This table gives the longitudinal speed of sound and bulk modulus of 10 crystals that contain oxygen. The values come from HSE06 calculations run in the unnamed plane-wave code. The mean atomic mass was taken from the formula, not from the calculations.

| crystal | structure | longitudinal speed of sound (km/s) | bulk modulus (GPa) | mean atomic mass (u) |
|---|---|---|---|---|
| AlMoO4 | Cmmm | 9.343 | 259.86 | 31.15 |
| Y3InO | Pm-3m | 4.976 | 85.61 | 79.51 |
| ScIn2Cu3O6 | C2/m | 5.828 | 140.02 | 46.77 |
| IrRuO4 | I4_1md | 6.993 | 310.63 | 59.55 |
| Sc2O3 | Pnma | 7.925 | 170.92 | 27.58 |
| LaGa2Ag3O6 | C2/m | 5.055 | 123.55 | 58.16 |
| CaSiO3 | cubic perovskite | 10.517 | 243.53 | 23.23 |
| CaHgO2 | R-3m | 3.923 | 72.51 | 68.17 |
| NbO2 | C2/m | 7.218 | 185.00 | 41.63 |
| BaSrCa2Sb2O | Imm2 | 3.971 | 37.50 | 80.66 |

As a rule, a higher bulk modulus comes with a higher longitudinal speed of sound. The trend is clear but not strict. IrRuO4 and Sc2O3 go against this tendency. IrRuO4 has the higher bulk modulus of the two (310.63 GPa against 170.92 GPa). Yet its longitudinal speed of sound is lower (6.993 km/s against 7.925 km/s). The bulk modulus ranges from 37.50 GPa for BaSrCa2Sb2O to 310.63 GPa for IrRuO4.